## The band gaps of crystals with the zinc-blende structure

Calculated band gaps are given for 15 crystals with the zinc-blende structure. The calculations were done with SCAN in VASP. Relaxation of the structures was done beforehand, with PBE. The mean atomic mass was not calculated here. It is given by the chemical formula alone.

| crystal | mean atomic mass (u) | band gap (eV) |
|---|---|---|
| InAs | 94.87 | 0.00 |
| HgTe | 164.09 | 0.00 |
| TiAs | 61.39 | 0.00 |
| AgTe | 117.73 | 0.00 |
| MnSi | 41.51 | 0.00 |
| AlSb | 74.37 | 1.42 |
| PdGe | 89.53 | 0.00 |
| GaAs | 72.32 | 0.26 |
| SiGe | 50.36 | 0.84 |
| CrSi | 40.04 | 0.00 |
| SiSn | 73.40 | 0.59 |
| BSb | 66.28 | 0.88 |
| CdSe | 95.69 | 0.86 |
| InP | 72.90 | 0.75 |
| ZnO | 40.69 | 0.98 |

A mean band gap of 0.09 eV is obtained for the 3 crystals that contain arsenic. The remaining crystals give 0.53 eV. A clear link between band gap and mean atomic mass is not seen here.